The mean nearest-neighbour distance, degree of spin polarisation near the Fermi level, maximum atomic spin moment and density of states near the Fermi level of 8 crystals of two elements are listed below. They were computed with VASP, using BEEF-vdW.

| crystal | structure | mean nearest-neighbour distance (Å) | degree of spin polarisation (%) | max. spin moment of an atom (μB) | DOS within 0.2 eV of the Fermi level (states/eV per atom) |
|---|---|---|---|---|---|
| TiCu3 | Cu3Au type | 2.69 | 37.15 | 0.862 | 1.39 |
| Ti3Cu4 | I4/mmm | 2.61 | 3.07 | 0.341 | 0.51 |
| Ti3Co4 | I4/mmm | 2.54 | 41.67 | 1.382 | 1.06 |
| Ni2Pt | CdI2 type | 2.54 | 76.27 | 0.747 | 1.59 |
| CoNi | WC type | 2.50 | 73.24 | 1.725 | 1.11 |
| CoNi2 | CdI2 type | 2.49 | 75.72 | 1.744 | 1.26 |
| VO2 | rutile | 1.93 | 99.55 | 1.074 | 0.54 |
| VO2 | P4_2/mnm | 1.93 | 99.51 | 1.074 | 0.54 |

The table shows an inverse link. A larger mean nearest-neighbour distance mostly comes with a lower degree of spin polarisation near the Fermi level. Compare Ni2Pt with CoNi. The mean nearest-neighbour distance is larger for Ni2Pt (2.54 Å) than for CoNi (2.50 Å). Still, the degree of spin polarisation near the Fermi level of Ni2Pt is higher, at 76.27 % against 73.24 %.